# Density of states near the Fermi level and formation energy of crystals of space group C2/m

The table lists the density of states near the Fermi level and formation energy of 16 crystals of space group C2/m. The values were calculated with PBE in GPAW 26.7.0.

| crystal | DOS within 0.2 eV of the Fermi level (states/eV per atom) | formation energy (eV/atom) |
|---|---|---|
| In2Sn5 | 0.52 | 0.05 |
| Ta3Te4 | 0.51 | -0.21 |
| MnCo3 | 1.60 | 0.09 |
| Ga4Ni3 | 0.48 | -0.30 |
| TaWSi4 | 0.24 | -0.37 |
| TiAl5 | 0.53 | -0.17 |
| Ti4NbN5 | 0.43 | -1.56 |
| Fe4Co2NiPt | 0.87 | -0.04 |
| TiNi4W | 0.63 | -0.26 |
| Ni3Sn2Sb2 | 0.44 | -0.19 |
| Ca6AlAu | 1.02 | -0.20 |
| Pt2IrTe6 | 0.23 | -0.38 |
| ReW4 | 0.71 | 0.05 |
| VReSi4 | 0.16 | -0.42 |
| WP2 | 0.30 | -0.39 |
| Zn2Al5 | 0.38 | 0.02 |

The density of states near the Fermi level of MnCo3 is 1.60 states/eV per atom. This is the highest value in the table. The density of states near the Fermi level of VReSi4 is the lowest, at 0.16 states/eV per atom. Most crystals with a higher density of states near the Fermi level also show a higher formation energy. Compare TiNi4W and Zn2Al5. The density of states near the Fermi level is 0.63 states/eV per atom for TiNi4W and 0.38 states/eV per atom for Zn2Al5. The formation energy is -0.26 eV/atom for TiNi4W and 0.02 eV/atom for Zn2Al5. So TiNi4W has the higher density of states near the Fermi level but the lower formation energy.